Films with (001) faces, maximum atomic spin moment and mean nearest-neighbour distance

For 8 films with (001) faces I computed the maximum atomic spin moment and mean nearest-neighbour distance using PBEsol as implemented in GPAW 26.7.0. The values are collected below.

| crystal | crystal structure | film | max. spin moment of an atom (μB) | mean nearest-neighbour distance (Å) |
|---|---|---|---|---|
| FeB(001) | Pnma | 4.0 Å | 2.3 | 1.87 |
| CoF2(001) | rutile | 4.8 Å | 2.7 | 1.89 |
| FeCo(001) | P2/c | 3.4 Å | 2.8 | 2.27 |
| FeMoSi2(001) | P2_1 | 4.7 Å | 1.8 | 2.40 |
| Ni2Cu3(001) | C2/m | 10.6 Å | 0.3 | 2.42 |
| AlCoRu(001) | Cmcm | 10.6 Å | 1.6 | 2.42 |
| Ni3Pd2(001) | Immm | 13.3 Å | 0.8 | 2.46 |
| CeTe(001) | rock salt | 6.2 Å | 0.9 | 3.13 |

CeTe(001) has the largest mean nearest-neighbour distance in the table, 3.13 Å, and FeB(001) the smallest, 1.87 Å. Crystals with a larger mean nearest-neighbour distance mostly have a smaller maximum atomic spin moment, though not without exceptions. Compare FeCo(001) with FeB(001): the first has the larger mean nearest-neighbour distance (2.27 Å against 1.87 Å) and still the larger maximum atomic spin moment (2.8 μB against 2.3 μB).